### Results for crystals of space group P4/nmm: minimum optical phonon frequency, elastic constant C13 and shear modulus

I ran PBEsol calculations in VASP 6.6.1 for 11 crystals of space group P4/nmm, and the table gives the resulting minimum optical phonon frequency, elastic constant C13 and shear modulus.

| crystal | min. optical phonon at Γ (cm⁻¹) | C13 (GPa) | shear modulus (GPa) |
|---|---|---|---|
| NaTiAs | 124.6 | 35.2 | 20 |
| ScHfAl | 77.5 | 47.6 | 23 |
| NaLiS | 138.6 | 24.2 | 25 |
| CaLiSb | 78.1 | 25.6 | 28 |
| NaCuS | 89.3 | 36.2 | 29 |
| TaNb | 103.4 | 153.5 | 53 |
| NbAsO5 | -70.9 | 62.2 | 54 |
| V2Pd | 89.2 | 173.2 | 54 |
| HfGeTe | 77.4 | 71.7 | 68 |
| TiCu | 182.8 | 118.0 | 68 |
| HfTaC2 | 112.1 | 111.5 | 221 |

At the upper end of the elastic constant C13 values is V2Pd with 173.2 GPa. At the lower end is NaLiS with 24.2 GPa. Crystals with a higher shear modulus tend to have a higher elastic constant C13 as well, although the trend is not strict. One departure from the trend: HfGeTe has a higher shear modulus than TaNb (68 GPa versus 53 GPa), while its elastic constant C13 is lower (71.7 GPa versus 153.5 GPa). Likewise, HfTaC2 has a higher shear modulus than V2Pd (221 GPa compared with 54 GPa), while the elastic constant C13 of HfTaC2, 111.5 GPa, is lower than the 173.2 GPa found for V2Pd. As is conventional, the table reports imaginary frequencies with a negative sign. A structure showing one or more of them is not stable in the form considered.